Values of Young's modulus and minimum optical phonon frequency are given for 6 crystals of space group C2/m that contain sulfur. They were obtained from PET-MAD-S 1.6 calculations run in UPET 0.3.1. Unlike the other columns, the mean atomic mass requires no calculation beyond the formula.

| crystal | Young's modulus (GPa) | mean atomic mass (u) | min. optical phonon at Γ (cm⁻¹) |
|---|---|---|---|
| Ge8Te4Se3S | 90.22 | 85.0 | −127 |
| Sn7Se5S2 | 66.59 | 92.1 | −60 |
| Sn6Te3Se2S | 58.32 | 107.1 | −52 |
| Ge7Se5S2 | 74.15 | 69.1 | −105 |
| Pb7Se5S2 | 60.92 | 136.4 | 30 |
| Sn6Te2SeS3 | 52.47 | 95.2 | −69 |

The table shows a broad positive relation between mean atomic mass and minimum optical phonon frequency: a higher mean atomic mass usually accompanies a higher minimum optical phonon frequency. A deviation: Ge8Te4Se3S has mean atomic mass 85.0 u and minimum optical phonon frequency −127 cm⁻¹, while Ge7Se5S2 has mean atomic mass 69.1 u and minimum optical phonon frequency −105 cm⁻¹. Although the mean atomic mass of Ge8Te4Se3S is higher, its minimum optical phonon frequency is lower. In the table of phonon frequencies, negative values denote imaginary frequencies. An imaginary frequency indicates that the structure is not stable in this form.